### Summary of electron affinity, ionisation energy and minimum direct gap in films with (11-20) faces that contain phosphorus

The table lists electron affinity, ionisation energy and minimum direct gap for 8 films with (11-20) faces that contain phosphorus, calculated with HSE06 in VASP. Prior to these runs, each structure was relaxed with PBE.

| crystal | crystal structure | film | electron affinity (eV) | ionisation energy (eV) | minimum direct gap (eV) |
|---|---|---|---|---|---|
| AlGaSbP(11-20) | P3m1 | 6.2 Å | 4.36 | 5.48 | 1.490 |
| Al4SbAsP2(11-20) | R3m | 10.1 Å | 4.35 | 5.39 | 1.469 |
| Al3GaAs3P(11-20) | R3m | 10.0 Å | 4.26 | 5.78 | 1.916 |
| Al2Ga3P5(11-20) | R3m | 7.8 Å | 3.94 | 6.00 | 2.413 |
| B2PN(11-20) | R3m | 5.8 Å | 3.78 | 5.86 | 2.077 |
| AlGaPN(11-20) | P3m1 | 5.2 Å | 3.72 | 5.86 | 2.427 |
| Al2AsP(11-20) | P3m1 | 9.9 Å | 3.66 | 6.02 | 2.527 |
| Al5As2P3(11-20) | R3m | 4.0 Å | 3.48 | 6.37 | 2.954 |

A larger electron affinity mostly goes with a smaller minimum direct gap. Compared with Al4SbAsP2(11-20), AlGaSbP(11-20) has a larger electron affinity (4.36 eV, 4.35 eV) and still a larger minimum direct gap (1.490 eV, 1.469 eV). AlGaSbP(11-20) shows the largest electron affinity here (4.36 eV), while Al5As2P3(11-20) shows the smallest (3.48 eV).